A table of maximum atomic spin moment and formation energy for crystals of space group I-42d

The maximum atomic spin moment and formation energy shown below were not measured but calculated, with PBE+U in VASP, for 11 crystals of space group I-42d.

```
crystal,max. spin moment of an atom (μB),formation energy (eV/atom)
Cs5FeCo2O6,4.1,-1.484
Rb5Fe3O6,4.1,-1.566
Eu4SnSb2,6.8,-0.835
Cs5Fe3O6,4.1,-1.555
MnCr2F12,4.6,-2.469
NiP2F12,1.9,-2.752
Rb5VFe2O6,3.6,-1.667
K5Fe3O6,4.1,-1.608
EuGd2Se4,6.9,-2.162
MnAs2F12,4.7,-2.562
Rb3K2Mn3O6,4.4,-1.631
```

If we sort the table by maximum atomic spin moment, EuGd2Se4 comes out on top with 6.9 μB, and NiP2F12 sits at the bottom with 1.9 μB. Sorting the table by formation energy leaves the values of maximum atomic spin moment in no recognisable order, so the two appear unrelated in this set.